Volume per atom, density and band gap for a set of crystals of space group C2/m that contain oxygen

The table below lists volume per atom, density and band gap for 17 crystals of space group C2/m that contain oxygen. All values were calculated at the PBE level with VASP.

| crystal | volume per atom (Å³) | density (g/cm³) | band gap (eV) |
|---|---|---|---|
| Mn2Co4NiPdO8 | 10.29 | 6.440 | 0.000 |
| Fe3P2O10 | 11.59 | 3.720 | 0.000 |
| NiSnBi2O8 | 13.78 | 7.265 | 0.000 |
| TiWO4 | 11.85 | 6.904 | 0.000 |
| SnO | 19.53 | 5.728 | 0.000 |
| Rb8NbGaO8 | 23.72 | 3.790 | 0.000 |
| Hf3NbO8 | 12.54 | 8.344 | 0.000 |
| Hf5As5O2 | 17.39 | 10.337 | 0.000 |
| HfTi3S2O6 | 13.04 | 5.118 | 0.293 |
| LiCuO2 | 9.80 | 4.343 | 0.298 |
| Mg2Cd3O5 | 12.18 | 6.354 | 0.393 |
| Sr2NiTeO6 | 15.37 | 4.942 | 0.807 |
| Zn2AlGaIn2O8 | 11.78 | 5.893 | 1.726 |
| Sc2AlCu3O6 | 12.12 | 4.607 | 2.178 |
| Sr2ZnB2O6 | 11.91 | 4.539 | 3.667 |
| LaLuO3 | 14.85 | 8.096 | 3.887 |
| La4Y2O9 | 15.73 | 6.176 | 3.915 |

The largest volume per atom in the table belongs to Rb8NbGaO8 (23.72 Å³), the smallest to LiCuO2 (9.80 Å³). The volume per atom and the density show no consistent trend with respect to each other here. Dividing the mean atomic mass (u) by the volume per atom (Å³) and multiplying by 1.6605 gives the density in g/cm³.

The calculated densities are expected to be slightly low, since PBE usually gives slightly larger volumes than measured.